## Shear modulus, electronic permittivity and elastic constant C44 across crystals of space group R-3m

VASP calculations with PBEsol gave the shear modulus, electronic permittivity and elastic constant C44 of the 10 crystals of space group R-3m set out in the table.

| crystal | shear modulus (GPa) | electronic relative permittivity | C44 (GPa) |
|---|---|---|---|
| Sr2BIN2 | 16.2 | 4.0 | 10.36 |
| Cs2O | 3.3 | 4.7 | 1.04 |
| MgGeO2 | 63.8 | 6.6 | 54.96 |
| Si5SnN8 | 211.3 | 5.7 | 196.67 |
| Ca2AuBrO2 | 22.7 | 4.4 | 16.94 |
| ZrTiO4 | 99.1 | 7.9 | 176.26 |
| ZnSiN2 | 126.8 | 6.7 | 65.51 |
| ScZn2Al3O8 | 94.0 | 3.8 | 82.28 |
| HfZnN2 | 56.1 | 9.2 | 22.33 |
| SrMgTe2 | 23.0 | 7.4 | 26.95 |

The highest elastic constant C44 in the table belongs to Si5SnN8 (196.67 GPa), and the lowest to Cs2O (1.04 GPa). Shear modulus and elastic constant C44 broadly go together here: a higher shear modulus usually comes with a higher elastic constant C44. ZnSiN2 goes against this: its shear modulus is higher than that of ZrTiO4 (126.8 GPa against 99.1 GPa), yet its elastic constant C44 is lower (65.51 GPa against 176.26 GPa).